## Table of density of states near the Fermi level and change in volume per atom for point defects in crystals that contain tantalum

For 9 point defects in crystals that contain tantalum, the density of states near the Fermi level and change in volume per atom were calculated with PBEsol using VASP, and the results are given in the following table.

```
crystal   crystal structure                      defect  DOS within 0.4 eV of the Fermi level (states/eV per atom)  change in volume (%)
TaN                   P-62m   C-doped, cell of 36 atoms                                                      0.090                 0.272
TiTa3C4              P4/mmm  Zr-doped, cell of 32 atoms                                                      0.299                 1.366
ZrTiTaN3               P3m1   W-doped, cell of 24 atoms                                                      0.369                -0.224
TaSiC2               P6_3mc                     6.25% N                                                      0.393                -0.564
TaWMo2P4               Amm2                     8.33% S                                                      0.449                -0.054
Ta3NbC2                P2/m                       25% B                                                      0.470                 1.233
Ta8N5                P4/mmm                    6.25% Sb                                                      0.486                 1.942
ZrTa2N3               P-6m2                    16.7% Cl                                                      0.568                 8.528
TaFeB                 P-62m   P-doped, cell of 27 atoms                                                      0.575                 1.976
```

Crystals with a larger change in volume per atom tended to have a higher density of states near the Fermi level as well. One exception was C-doped TaN, whose change in volume per atom of 0.272 % was larger than the -0.564 % of TaSiC2 with 6.25% N, while its density of states near the Fermi level, 0.090 states/eV per atom, was lower than that of TaSiC2 with 6.25% N, 0.393 states/eV per atom. The highest density of states near the Fermi level in the table was that of P-doped TaFeB (0.575 states/eV per atom), and the lowest was that of C-doped TaN (0.090 states/eV per atom).